### Crystals of space group P4/mmm: density of states near the Fermi level and density

Below are 12 crystals of space group P4/mmm, each with its density of states near the Fermi level and density as calculated with r2SCAN in GPAW.

| crystal | DOS within 0.2 eV of the Fermi level (states/eV per atom) | density (g/cm³) |
|---|---|---|
| NbRu | 1.1 | 10.2 |
| PtRhW6 | 0.8 | 18.7 |
| TiIn | 0.7 | 7.2 |
| FeNi | 0.6 | 8.5 |
| Pt2SeO | 0.6 | 13.2 |
| TaMoC2 | 0.5 | 11.6 |
| CoRuSi2 | 0.4 | 7.8 |
| CaCrO2 | 0.4 | 4.3 |
| Cd7Sn | 0.4 | 8.4 |
| Ba2TiNbO6 | 0.2 | 6.4 |
| LiCdH2 | 0.2 | 4.3 |
| ZrTiC2 | 0.1 | 5.8 |

- Crystals with a higher density of states near the Fermi level mostly have a higher density too.
- TaMoC2 and TiIn are one counterexample. The density of states near the Fermi level of TiIn (0.7 states/eV per atom) is higher than that of TaMoC2 (0.5 states/eV per atom), but the density of TiIn (7.2 g/cm³) is lower than that of TaMoC2 (11.6 g/cm³).
- The density of states near the Fermi level ranges from 0.1 states/eV per atom for ZrTiC2 up to 1.1 states/eV per atom for NbRu.